### Minimum direct gap and mean nearest-neighbour distance in crystals of space group Amm2

This table gives calculated minimum direct gap and mean nearest-neighbour distance of 9 crystals of space group Amm2. The calculations were done with PBE in CP2K. Mean atomic masses are taken from the formulas, not from the calculations.

| crystal | minimum direct gap (eV) | mean nearest-neighbour distance (Å) | mean atomic mass (u) |
|---|---|---|---|
| Ta3SbO10 | 2.85 | 1.881 | 58.90 |
| GaIn3AsP3 | 0.19 | 2.505 | 72.75 |
| CaZr3Pb2O9 | 3.32 | 2.106 | 58.14 |
| KLuHf2Se6 | 0.95 | 2.710 | 104.49 |
| BaSn2PbO6 | 1.26 | 2.214 | 67.79 |
| BaCaTi2O6 | 2.64 | 2.027 | 36.91 |
| Zr3TiO8 | 2.82 | 2.008 | 37.46 |
| NbPb2SbO6 | 1.51 | 2.020 | 72.51 |
| Ba2ZrTiO6 | 3.16 | 2.148 | 50.97 |

For most crystals, the higher the mean atomic mass, the smaller the minimum direct gap. The trend does not always hold. CaZr3Pb2O9 has a higher mean atomic mass than BaCaTi2O6 (58.14 u against 36.91 u), yet its minimum direct gap is larger: 3.32 eV compared with 2.64 eV. GaIn3AsP3 and NbPb2SbO6 nearly match in mean atomic mass (72.75 u and 72.51 u), whereas their minimum direct gaps stand clearly apart at 0.19 eV and 1.51 eV. Splitting the table by whether the crystals contain zirconium gives a mean minimum direct gap of 3.10 eV for those 3 and 1.57 eV for the others.